Listed in the table are the volume per atom, maximum zone-centre phonon frequency without LO shift and density of states near the Fermi level of 8 crystals that contain magnesium, computed with LDA using the VASP code. The mean atomic mass in the table is not a calculated result. It follows directly from the chemical formula.

```
crystal	structure	volume per atom (Å³)	max. phonon at Γ, no LO shift (cm⁻¹)	mean atomic mass (u)	DOS within 0.2 eV of the Fermi level (states/eV per atom)
MgAl2	CdI2 type	17.72	284	26.1	0.36
Mg2CuO3	P-3m1	9.02	591	26.7	0.65
MgZn	WC type	17.07	269	44.8	0.30
Na2MgCd	P6_3/mmc	25.71	207	45.7	0.50
Mg2Sb	antifluorite	26.08	190	56.8	0.65
MgInGe	half-Heusler	23.21	181	70.6	0.59
TmMg	CsCl type	25.94	211	96.6	5.47
MgW	Cmmm	16.28	296	104.1	0.55
```

At one end of the range is Mg2CuO3, whose maximum zone-centre phonon frequency without LO shift is highest in the table at 591 cm⁻¹, and at the other end is MgInGe, whose maximum zone-centre phonon frequency without LO shift is lowest, at 181 cm⁻¹. The maximum zone-centre phonon frequency without LO shift runs against the volume per atom here. In most pairs of crystals, the one with the larger volume per atom has the lower maximum zone-centre phonon frequency without LO shift. TmMg and MgInGe are an example that does not fit. Although the volume per atom of TmMg is larger (25.94 Å³, versus 23.21 Å³ for MgInGe), its maximum zone-centre phonon frequency without LO shift is higher (211 cm⁻¹, versus 181 cm⁻¹).